Calculations with PBE in VASP have now been completed for 11 crystals that contain lanthanum, and the table presents the resulting product of resistivity and mean free path and density of states near the Fermi level.

| crystal | resistivity × mean free path (×10⁻¹⁶ Ω m²) | DOS within 0.2 eV of the Fermi level (states/eV per atom) |
|---|---|---|
| LaAu2Si2 (I4/mmm) | 17.2 | 0.3 |
| LaRhSi3 (I4mm) | 17.3 | 0.4 |
| LaAl2Ge2 (P-3m1) | 18.6 | 0.4 |
| LaNi2P2 (I4/mmm) | 15.6 | 0.4 |
| LaRu2Ge2 (I4/mmm) | 17.0 | 0.5 |
| LaSe (rock salt) | 12.0 | 0.6 |
| LaSnPb2 (P4/mmm) | 10.8 | 0.7 |
| LaFe2Si2 (I4/mmm) | 15.5 | 0.7 |
| LaRh3B (Pm-3m) | 12.0 | 0.7 |
| LaFe2Ge2 (I4/mmm) | 16.3 | 0.8 |
| LaHg (CsCl type) | 11.1 | 1.4 |

On the whole, product of resistivity and mean free path and density of states near the Fermi level move in opposite directions across the table, although individual crystals depart from this. LaFe2Ge2 and LaSe form an exception: the larger product of resistivity and mean free path belongs to LaFe2Ge2 (16.3 ×10⁻¹⁶ Ω m², compared with 12.0 ×10⁻¹⁶ Ω m²), whereas its density of states near the Fermi level (0.8 states/eV per atom) is higher than that of LaSe (0.6 states/eV per atom). Among all entries, the density of states near the Fermi level is highest for LaHg, with 1.4 states/eV per atom, and lowest for LaAu2Si2, with 0.3 states/eV per atom.